**Calculated maximum atomic spin moments for crystals of four elements**

The maximum atomic spin moments of 9 crystals of four elements were computed at the r2SCAN level with VASP 6.6.1. The table below collects the results. The geometries had been relaxed with a different method, PBE+U, prior to these calculations. Mean atomic masses were taken from the formulas and did not come from the calculations.

```
crystal	structure	max. spin moment of an atom (μB)	mean atomic mass (u)
Rb3VPtO4	Cmcm	1.69	62.9
Li2V3SbO8	R-3m	1.83	29.7
Mg2CoB2O6	Pnnm	2.67	20.5
La4FeCuO8	Cmmm	3.49	57.4
Sr2MnRuO6	I4/m	3.60	42.7
Li4Mn3Cu2F18	C2	3.73	24.5
NaMnSiO4	Pnma	3.77	24.3
Fe2SnBiO6	R3	4.00	53.5
Rb2Mn2Ag4O5	P2_1/c	4.38	60.9
```

The largest maximum atomic spin moment was found for Rb2Mn2Ag4O5, at 4.38 μB. The smallest maximum atomic spin moment belonged to Rb3VPtO4, at 1.69 μB. The mean atomic mass showed no clear dependence on maximum atomic spin moment across the table.